**Data brief on crystals that contain nickel: formation energy and basal-plane Drude plasma energy**

For 8 crystals that contain nickel, I give the formation energy and basal-plane Drude plasma energy below. These are calculated values, obtained with r2SCAN as implemented in the unnamed code.

| crystal | formation energy (eV/atom) | basal-plane Drude plasma energy (eV) |
|---|---|---|
| In2Ni3Ag (P-6m2) | -0.04 | 3.77 |
| Al3Ni2Ru (P-3m1) | -0.69 | 5.12 |
| ZrNiGe (P6_3mc) | -0.83 | 1.76 |
| Zn3Ni (P4/mmm) | -0.12 | 7.20 |
| InNi2Cu (P4/mmm) | -0.05 | 3.90 |
| NiCu3 (I4/mmm) | 0.03 | 6.10 |
| In4NiPd (P4/mmm) | -0.33 | 7.59 |
| YNi2Si2 (I4/mmm) | -0.88 | 4.59 |

There is no evident trend connecting the formation energy with the basal-plane Drude plasma energy in these data. In4NiPd has the highest basal-plane Drude plasma energy here (7.59 eV), while ZrNiGe has the lowest (1.76 eV).